# Maximum zone-centre phonon frequency without LO shift, mean nearest-neighbour distance and minimum optical phonon frequency in a set of crystals that contain aluminium

Listed here are 6 crystals that contain aluminium with their maximum zone-centre phonon frequency without LO shift, mean nearest-neighbour distance and minimum optical phonon frequency, calculated at the MACE-MPA-0 level using MACE.

| crystal | max. phonon at Γ, no LO shift (cm⁻¹) | mean nearest-neighbour distance (Å) | min. optical phonon at Γ (cm⁻¹) |
|---|---|---|---|
| NbAl6Mo2 (C222) | 307 | 2.661 | -57 |
| ZnAlPt (half-Heusler) | 234 | 2.576 | 165 |
| AlInAs2 (P-3m1) | 198 | 2.722 | 77 |
| GaAlSb2 (P-4m2) | 285 | 2.685 | 63 |
| AlCo2Rh (Pmmm) | 291 | 2.518 | 115 |
| Al9AgIrRu (P4mm) | 326 | 2.676 | 41 |

Al9AgIrRu has the highest maximum zone-centre phonon frequency without LO shift in the table, at 326 cm⁻¹, while AlInAs2 has the lowest, at 198 cm⁻¹. Where one crystal has a higher maximum zone-centre phonon frequency without LO shift than another, its minimum optical phonon frequency is in most cases lower. ZnAlPt does not fit this tendency: its maximum zone-centre phonon frequency without LO shift is higher than that of AlInAs2 (234 cm⁻¹ against 198 cm⁻¹), yet its minimum optical phonon frequency is higher (165 cm⁻¹ against 77 cm⁻¹). In the table below, a negative phonon frequency stands for an imaginary frequency. I take any such value to mean that the structure is not stable in this form.